# Calculated lattice parameter a, density and lattice parameter b for crystals of space group Imm2 that contain carbon

Each row is one of 6 crystals of space group Imm2 that contain carbon. The columns give the lattice parameter a, density and lattice parameter b. These are calculated values (PW91, SIESTA 5.4.2).

```
crystal      a (Å)  density (g/cm³)  b (Å)
ZrHf2CN2     3.258            11.05   4.60
Hf2MoCN2     3.191            11.78   4.52
Hf2TiCN2     3.183            10.77   4.52
HfTa2Nb2C5   3.197            11.32   4.51
HfTaNb2MoC5  3.179            10.23   4.50
HfNb2Mo2C5   3.156             9.12   4.48
```

Compare the lattice parameter b and lattice parameter a columns. Mostly, where the lattice parameter b is larger, the lattice parameter a is larger too. Take Hf2TiCN2 and HfTa2Nb2C5. The lattice parameter b of Hf2TiCN2 is larger (4.52 Å vs. 4.51 Å), but its lattice parameter a is smaller (3.183 Å vs. 3.197 Å). This goes against the trend. Split the table into two groups. The 3 crystals that contain molybdenum have a mean lattice parameter a of 3.175 Å. The rest have a mean of 3.213 Å. The lattice parameter a is largest for ZrHf2CN2 (3.258 Å) and smallest for HfNb2Mo2C5 (3.156 Å).